# Crystals that contain potassium: volume per atom and Debye temperature

Calculated volume per atom and Debye temperature are tabulated for 8 crystals that contain potassium. Calculations were done with PBE in VASP.

| crystal | structure | volume per atom (Å³) | elastic Debye temperature (K) |
|---|---|---|---|
| Cs3KBr4 | Im-3m | 40.4 | 128.0 |
| K3Bi | P6_3/mmc | 46.7 | 129.2 |
| K3Sb | P6_3/mmc | 44.2 | 156.3 |
| K3As | P6_3/mmc | 38.7 | 166.1 |
| K3P | P6_3/mmc | 36.2 | 190.1 |
| KCl | CsCl type | 28.2 | 219.3 |
| KSbS2 | R-3m | 26.6 | 289.4 |
| KCdF3 | cubic perovskite | 17.9 | 296.3 |

Of all entries, KCdF3 has the highest Debye temperature (296.3 K) and Cs3KBr4 the lowest (128.0 K). A tendency is seen: as the Debye temperature rises, the volume per atom mostly falls. Against this trend, the volume per atom of K3Bi (46.7 Å³) is larger than that of Cs3KBr4 (40.4 Å³), even though the Debye temperature of K3Bi (129.2 K) is higher than that of Cs3KBr4 (128.0 K).